## Crystals that contain tungsten, formation energy and volume per atom

This table holds the calculated formation energy and volume per atom of 11 crystals that contain tungsten. The calculations were done in VASP at the PBEsol level. The mean atomic mass in the table is not a calculated result. It follows directly from the formula.

```
crystal           mean atomic mass (u)  formation energy (eV/atom)  volume per atom (Å³)
Al5W2N7 (P-6m2)                  42.90                     -0.6814                   9.3
ZrWO4 (P4/mmm)                   56.51                     -2.4980                  10.3
Zr5WN6 (C2/m)                    60.33                     -1.6481                  11.5
MnW2Si (Heusler)                112.68                      0.0515                  13.6
PtWMoSi3 (Amm2)                  93.19                     -0.1864                  14.1
W10Si5Ge (Fmm2)                 128.22                     -0.1699                  14.3
RhRu3W2Mo2 (Pm)                 120.71                      0.0250                  14.4
NbW7 (P2/m)                     172.47                     -0.0371                  15.9
AgW (CsCl type)                 145.86                      1.1435                  16.0
TaNbW5Mo (R3m)                  161.13                     -0.0716                  16.1
WSb2 (I4/mcm)                   142.45                      0.2695                  20.6
```

On the whole, a larger volume per atom tends to come with a higher mean atomic mass. This does not hold for WSb2 and NbW7. The volume per atom of WSb2 is larger (20.6 Å³ against 15.9 Å³), but its mean atomic mass of 142.45 u is lower than the 172.47 u of NbW7. WSb2 has the largest volume per atom of all entries (20.6 Å³), while Al5W2N7 has the smallest (9.3 Å³).